## Crystals that contain magnesium and their band gaps

Using FLEUR at the WC level, we obtain the band gaps for 14 crystals that contain magnesium. The table below summarizes them. Before these calculations, we relax the crystal structures with PBE. We derive the mean atomic mass from the formula alone, not from the calculations.

```
crystal,mean atomic mass (u),band gap (eV)
Mg8Si2GeSn (I4/mmm),36.83,0.0
Mg2Sn (antifluorite),55.77,0.0
MgNi3C (Pm-3m),42.48,0.0
Mg2AsCl (R3m),39.75,0.0
Mg2CdSb2 (P-3m1),80.91,0.0
MgPd3 (I4/mmm),85.89,0.0
MgHgTeSe (Pmm2),107.87,0.3
MgTe (rock salt),75.95,0.5
MgMnSeS (Pmm2),47.57,0.8
MgNiO2 (R-3m),28.75,1.1
MgZn4O5 (R-3m),36.58,1.2
MgAl2S4 (spinel),29.50,2.4
MgO (P6_3/mmc),20.15,3.2
MgF2 (rutile),20.77,6.8
```

As a rule, though not without exception, the crystals with the higher mean atomic mass show the smaller band gap. MgTe and Mg8Si2GeSn depart from the trend. With a mean atomic mass of 75.95 u, MgTe exceeds Mg8Si2GeSn (36.83 u), yet the band gap of MgTe, 0.5 eV, is larger than that of Mg8Si2GeSn, 0.0 eV.